Crystals of space group Immm, with volume per atom and density

We calculated the volume per atom and density of 12 crystals of space group Immm with PBEsol, using the unnamed code. The table collects the results. Unlike the other columns, the mean atomic mass is taken from the formula alone.

| crystal | mean atomic mass (u) | volume per atom (Å³) | density (g/cm³) |
|---|---|---|---|
| LiC | 9.5 | 11.39 | 1.4 |
| Mg | 24.3 | 22.69 | 1.8 |
| TiSi2 | 34.7 | 13.81 | 4.2 |
| K | 39.1 | 71.14 | 0.9 |
| GeSn3O8 | 46.4 | 11.48 | 6.7 |
| Ni5Si2 | 49.9 | 11.08 | 7.5 |
| RbCl | 60.5 | 35.09 | 2.9 |
| ZrS | 61.6 | 17.23 | 5.9 |
| Zn | 65.4 | 14.13 | 7.7 |
| Br | 79.9 | 30.81 | 4.3 |
| Ba2BiSb2 | 145.4 | 35.50 | 6.8 |
| Pt2Mo | 162.0 | 14.87 | 18.1 |

Crystals with a higher density mostly have a higher mean atomic mass too. Br and Ni5Si2 are one counterexample. The density of Ni5Si2 (7.5 g/cm³) is higher than that of Br (4.3 g/cm³), but the mean atomic mass of Ni5Si2 (49.9 u) is lower than that of Br (79.9 u). Volume per atom: 30.81 Å³ for Br, 11.08 Å³ for Ni5Si2. Density is mean atomic mass over this volume, so although the atoms of Br are heavier, the larger volume makes it the less dense of the two. The density ranges from 0.9 g/cm³ for K up to 18.1 g/cm³ for Pt2Mo.